VASP calculations at the PBE level gave the density and volume per atom of 16 crystals that contain ruthenium shown in the table. The mean atomic mass depends only on the formula and is therefore not a calculated result.

| crystal | structure | density (g/cm³) | mean atomic mass (u) | volume per atom (Å³) |
|---|---|---|---|---|
| NiRuSiGe | P1 | 8.3 | 65.1 | 13.1 |
| Sr2HfRuO6 | P4/mcc | 6.9 | 55.1 | 13.2 |
| RuMoN2 | Cmc2_1 | 9.3 | 56.3 | 10.1 |
| FeRuPb2O6 | Fm-3m | 8.8 | 66.7 | 12.6 |
| Sr2TiRuO6 | P4/mbm | 5.7 | 42.0 | 12.3 |
| Al2NiAgRu | I4mm | 7.5 | 64.3 | 14.3 |
| IrRu | CsCl type | 16.5 | 146.6 | 14.7 |
| Hf2NiRu | Heusler | 12.9 | 129.2 | 16.6 |
| RuSnSe4 | Cmmm | 6.0 | 89.3 | 24.7 |
| RuO2 | rutile | 6.9 | 44.4 | 10.6 |
| TaNbMn2Ru4 | R-3m | 11.0 | 98.5 | 14.9 |
| TaCo3Ru3Mo | Pm | 11.9 | 94.6 | 13.2 |
| ZnRu2Ge | P4/mmm | 10.2 | 85.0 | 13.9 |
| Co3RuSi8 | Cmmm | 5.2 | 41.9 | 13.4 |
| MgRuO3 | C2/c | 4.9 | 34.7 | 11.7 |
| Ca2ScRuO6 | R-3 | 4.4 | 32.2 | 12.3 |

The volume per atom is largest for RuSnSe4 (24.7 Å³) and smallest for RuMoN2 (10.1 Å³). The volume per atom and the mean atomic mass tend to increase together: crystals with a larger volume per atom mostly have a higher mean atomic mass. The trend is broken by Co3RuSi8 and RuMoN2. With 13.4 Å³, Co3RuSi8 has a larger volume per atom than RuMoN2 with 10.1 Å³, but the mean atomic mass of Co3RuSi8 (41.9 u) is lower than that of RuMoN2 (56.3 u). Al2NiAgRu and TaCo3Ru3Mo also deviate from the trend: Al2NiAgRu has the larger volume per atom (14.3 Å³ against 13.2 Å³), but its mean atomic mass is lower (64.3 u against 94.6 u). IrRu and TaNbMn2Ru4 have nearly the same volume per atom (14.7 Å³ and 14.9 Å³) but clearly different mean atomic masses (146.6 u and 98.5 u).

PBE usually gives volumes slightly larger than measured, and so densities slightly too low. Whether all of these crystals can actually be made is not shown by such calculations. Several exist only on paper.